## A look at outward shift of the neighbours, defect formation energy and maximum shift of a host atom in point defects in crystals that contain oxygen

For 11 point defects in crystals that contain oxygen, we calculated the outward shift of the neighbours, defect formation energy and maximum shift of a host atom. The calculations used MACE-MPA-0 and were carried out in MACE.

```
crystal	crystal structure	defect	mean outward shift of neighbours (Å)	defect formation energy (eV)	max. shift of a host atom (Å)
AlInO3	R32	Al-on-In antisite, cell of 40 atoms	-0.18	-3.337	0.255
Ba2ZrTaO6	P4/mmm	Ba vacancy, cell of 29 atoms	0.07	1.066	0.138
MgZnO2	R-3m	Zn-on-Mg antisite, cell of 28 atoms	0.03	2.799	0.028
Na2Zn2O3	P2_1/c	O vacancy (3-fold site), cell of 27 atoms	-0.28	3.998	0.394
Ba2MgReO6	Fm-3m	Ba vacancy, cell of 29 atoms	0.04	4.061	0.122
InCuO2	R-3m	In vacancy, cell of 27 atoms	0.27	4.358	0.271
MgZn3O4	Amm2	Zn vacancy (site 2 of 2), cell of 31 atoms	0.19	4.468	0.235
ZrTi3O8	C222	O vacancy (site 1 of 3), cell of 35 atoms	0.24	4.729	0.308
BPO4	I-4	O vacancy, cell of 29 atoms	-0.24	4.878	0.553
KBa4Sb3O	I4/mcm	O vacancy, cell of 35 atoms	0.34	5.305	0.343
InGaZnO4	R3m	In vacancy, cell of 27 atoms	0.28	7.800	0.472
```

In most cases, the crystals with the larger maximum shift of a host atom also show the higher defect formation energy. Compare the Al-on-In antisite in AlInO3 with the Ba vacancy in Ba2MgReO6. The maximum shift of a host atom is 0.255 Å for the Al-on-In antisite in AlInO3 and 0.122 Å for the Ba vacancy in Ba2MgReO6. The defect formation energy is -3.337 eV for the Al-on-In antisite in AlInO3 and 4.061 eV for the Ba vacancy in Ba2MgReO6. So the Al-on-In antisite in AlInO3 has the larger maximum shift of a host atom but the lower defect formation energy. The O vacancy in Na2Zn2O3 and the Zn vacancy in MgZn3O4 also go against the trend. The O vacancy in Na2Zn2O3 has the larger maximum shift of a host atom, at 0.394 Å against 0.235 Å. Yet its defect formation energy of 3.998 eV is lower than the 4.468 eV of the Zn vacancy in MgZn3O4. No defect here is charged. Atoms added or removed are exchanged with the pure elements.